**Values of elastic constant C33 and Drude plasma energy in crystals of two elements**

For 10 crystals of two elements, the elastic constant C33 and Drude plasma energy were calculated with r2SCAN in the unnamed plane-wave code and are given below.

\begin{tabular}{lrrr}
\hline
crystal & structure & C33 (GPa) & Drude plasma energy (eV) \\
\hline
CuIr & P4/mmm & 256 & 7.614 \\
NbP & WC type & 409 & 2.189 \\
MoB2 & P6/mmm & 408 & 8.435 \\
Nb2Mo & P-3m1 & 219 & 8.153 \\
PtSb & NiAs type & 242 & 6.485 \\
SrSi2 & R-3m & 140 & 1.873 \\
Al3Ag & I4/mmm & 176 & 10.315 \\
TaNi3 & I4/mmm & 356 & 4.334 \\
TaGa3 & I4/mmm & 269 & 2.462 \\
CuIr2 & I4/mcm & 435 & 4.231 \\
\hline
\end{tabular}

The elastic constant C33 does not follow the Drude plasma energy in any clear way. Al3Ag has the highest Drude plasma energy in the table (10.315 eV), and SrSi2 has the lowest Drude plasma energy (1.873 eV).